The table lists the net spin moment per atom, lattice parameter a and degree of spin polarisation near the Fermi level of 11 crystals of the CsCl type, calculated with revTPSS in VASP.

\begin{tabular}{lrrr}
\hline
crystal & net moment per atom (μB) & a (Å) & degree of spin polarisation (\%) \\
\hline
RuMo & 0.4 & 3.091 & 23 \\
MnPt & 2.3 & 3.085 & 38 \\
MnFe & 1.6 & 2.778 & 52 \\
FeCo & 2.3 & 2.808 & 54 \\
BeCo & 0.2 & 2.567 & 56 \\
TiCo & 0.4 & 2.952 & 65 \\
FeNi & 1.8 & 2.811 & 79 \\
FePt & 1.7 & 3.019 & 79 \\
MnAl & 0.9 & 2.918 & 82 \\
FePd & 1.7 & 3.009 & 82 \\
CoPt & 1.2 & 2.978 & 86 \\
\hline
\end{tabular}

The table shows no clear relation between net spin moment per atom and lattice parameter a. The lattice parameter a ranges from 2.567 Å for BeCo to 3.091 Å for RuMo.